# Table of band gaps for crystals that contain rubidium

For 15 crystals that contain rubidium I ran LAK calculations in VASP. The table shows the resulting band gaps. Before these calculations, the geometries had already been relaxed with PBEsol. The mean atomic mass column comes straight from the chemical formula, not from the calculations.

| crystal | structure | band gap (eV) | mean atomic mass (u) |
|---|---|---|---|
| CsRbW4S12 | F-43m | 0.00 | 74.4 |
| RbCl | rock salt | 5.49 | 60.5 |
| CsRbSCl6 | F-43m | 2.37 | 51.5 |
| Rb2NiO2 | I4/mmm | 2.08 | 52.3 |
| Rb2KVF6 | Fm-3m | 0.00 | 37.5 |
| RbMgCuF4 | P4/mmm | 0.45 | 35.6 |
| Rb4TiPtBr12 | P-3m1 | 1.74 | 85.8 |
| RbYCdN2 | P222 | 0.63 | 63.0 |
| RbHfAgTe3 | P2_1/m | 0.44 | 125.8 |
| RbBiO3 | cubic perovskite | 0.00 | 68.5 |
| RbMg4ScAs4 | P2/m | 0.89 | 52.7 |
| Rb4HfPtBr12 | P-3m1 | 1.86 | 93.0 |
| RbTlO | P4/nmm | 0.89 | 101.9 |
| RbCuO | I4/mmm | 1.68 | 55.0 |
| CsRbPb2I6 | P4/mmm | 1.79 | 139.4 |

The mean atomic mass tells you little about the band gap in this table. I don't see a consistent pattern.